### Results for crystals of two elements: density and formation energy

The table lists the density and formation energy of 9 crystals of two elements, as calculated with r2SCAN+D3(BJ)-ATM in the unnamed code. Values of mean atomic mass are taken from the formula and were not calculated.

| crystal | density (g/cm³) | formation energy (eV/atom) | mean atomic mass (u) |
|---|---|---|---|
| NbCl5 (I4/m) | 2.8 | -1.454 | 45.0 |
| NbCl5 (Cmcm) | 2.9 | -1.080 | 45.0 |
| SiO2 (P4_2/mnm) | 4.3 | -2.929 | 20.0 |
| GaS (NiAs type) | 4.8 | -0.454 | 50.9 |
| ZrS2 (Pnma) | 4.8 | -1.767 | 51.8 |
| GaSe (P6_3/mmc) | 5.0 | -0.683 | 74.3 |
| Ge3N4 (I-43d) | 5.8 | -0.153 | 39.1 |
| Ta5Nb (P2/m) | 15.4 | 0.004 | 166.3 |
| Ir3W (P6_3/mmc) | 22.0 | -0.359 | 190.1 |

The highest density in the table is found for Ir3W (22.0 g/cm³), the lowest for NbCl5 (I4/m) (2.8 g/cm³). Crystals with a higher formation energy mostly have a higher density as well. Not all crystals follow this pattern. For NbCl5 (I4/m), the formation energy is -1.454 eV/atom and thus higher than the -2.929 eV/atom of SiO2, while the density of NbCl5 (I4/m) (2.8 g/cm³) is lower than that of SiO2 (4.3 g/cm³).